## Crystals of two elements: calculated mean nearest-neighbour distance, density of states near the Fermi level and density

The values of mean nearest-neighbour distance, density of states near the Fermi level and density below were calculated, not measured. They cover 11 crystals of two elements and were obtained with WC in SIESTA.

| crystal | mean nearest-neighbour distance (Å) | DOS within 0.2 eV of the Fermi level (states/eV per atom) | density (g/cm³) |
|---|---|---|---|
| GaIn3 (Cmmm) | 3.067 | 0.439 | 7.11 |
| SnSb (P4/mmm) | 3.058 | 0.544 | 6.92 |
| AuBi3 (P4/mmm) | 2.894 | 0.468 | 11.20 |
| NbZn3 (Cu3Au type) | 2.734 | 0.338 | 8.30 |
| W6Mo (C2/m) | 2.733 | 0.489 | 18.05 |
| LaCu2 (P6/mmm) | 2.679 | 0.586 | 7.38 |
| GeSn (Pmna) | 2.587 | 0.097 | 5.46 |
| ScS (rock salt) | 2.576 | 0.504 | 3.74 |
| RuS2 (rutile) | 2.311 | 0.394 | 5.32 |
| Si7C (P3m1) | 2.191 | 0.101 | 2.44 |
| VC (WC type) | 2.103 | 0.727 | 5.71 |

On the whole, the mean nearest-neighbour distance follows the density upward. The tendency does not hold for W6Mo and GaIn3. W6Mo has a higher density (18.05 g/cm³ vs. 7.11 g/cm³). Its mean nearest-neighbour distance is nonetheless smaller (2.733 Å vs. 3.067 Å).

VC likewise runs against the tendency when compared with ScS. The density of VC is 5.71 g/cm³, which is higher than the 3.74 g/cm³ of ScS. Its mean nearest-neighbour distance, however, is 2.103 Å and thus smaller than 2.576 Å. For the mean nearest-neighbour distance, VC marks the low end of the table and GaIn3 the high end.